Here we look at 8 point defects in crystals that contain tungsten. For each one, the maximum shift of a host atom and outward shift of the neighbours were calculated with PET-MAD-S 1.6+D3(BJ), using UPET.

| crystal | crystal structure | defect | max. shift of a host atom (Å) | mean outward shift of neighbours (Å) |
|---|---|---|---|---|
| WMoP2Cl2 | P3m1 | Mo-on-W antisite, +2.25% biaxial strain in the (0001) plane, cell of 24 atoms | 0.011 | 0.00 |
| WMoS4 | P-6m2 | S vacancy (next to 3 W), cell of 23 atoms | 0.052 | 0.03 |
| WTeSe | P6_3mc | Te-on-Se antisite, cell of 24 atoms | 0.071 | 0.07 |
| WS2 | P6_3/mmc | S vacancy, +2% biaxial strain in the (0001) plane, cell of 23 atoms | 0.081 | 0.04 |
| W3MoSe7S | P3m1 | W vacancy (site 3 of 3), cell of 35 atoms | 0.089 | 0.03 |
| W2TeS3 | P3m1 | S-on-W antisite (next to 3 S and 3 Te), cell of 24 atoms | 0.120 | 0.08 |
| WMoSe2S2 | P3m1 | Se-on-W antisite, cell of 24 atoms | 0.188 | 0.12 |
| WMoTeSe3 | P3m1 | W vacancy, cell of 23 atoms | 0.199 | −0.02 |

Sorting the table by outward shift of the neighbours does not put the maximum shift of a host atom into any recognisable order. The mean outward shift of the neighbours is 0.06 Å for the 5 crystals that contain sulfur, and 0.02 Å for those that do not.